# Comparison of crystals of space group I-4 that contain sulfur by volume per atom and shear modulus

We calculated the volume per atom and shear modulus for 9 crystals of space group I-4 that contain sulfur using MACE-MPA-0 in MACE, and the results are gathered in the table.

```
crystal     volume per atom (Å³)  shear modulus (GPa)
Sc2CuAgS4                  22.96                10.22
HfSnS4                     32.16                 4.70
VCrS4                      24.00                 8.83
SiGeS4                     24.28                15.54
Al2CuAgS4                  20.24                22.58
BeSO4                      12.37                31.97
ZrHfSiGeS8                 19.02                32.46
ZnCuAgSnS4                 21.96                19.87
CdCuAgSiS4                 21.18                19.76
```

There is a general tendency for a higher shear modulus to go with a smaller volume per atom. Do not expect it to hold for every pair. There are exceptions, SiGeS4 among them. Its shear modulus (15.54 GPa) is higher than that of Sc2CuAgS4 (10.22 GPa), while its volume per atom (24.28 Å³) is larger than that of Sc2CuAgS4 (22.96 Å³). The highest shear modulus in the table belongs to ZrHfSiGeS8, at 32.46 GPa. At the other end, HfSnS4 has the lowest shear modulus, at 4.70 GPa.